# Crystals of space group P-3m1 that contain copper: calculated lattice parameters a

Using VASP with AM05, we obtained the lattice parameters a of 7 crystals of space group P-3m1 that contain copper, listed below. We list the mean atomic mass for reference. It follows from the formula.

| crystal | a (Å) | mean atomic mass (u) |
|---|---|---|
| CuAu2 | 2.835 | 152.50 |
| ScGaCu2O4 | 3.098 | 38.22 |
| GaInCu2O4 | 3.143 | 46.95 |
| MgCu2SnS4 | 3.855 | 49.79 |
| Cu5PdSn6 | 4.095 | 94.70 |
| Ga3Cu2 | 4.146 | 67.25 |
| In4NiCu7 | 4.292 | 80.23 |

Among these crystals, In4NiCu7 has the largest lattice parameter a (4.292 Å) and CuAu2 the smallest (2.835 Å). We find no clear connection between the lattice parameter a and the mean atomic mass in this set.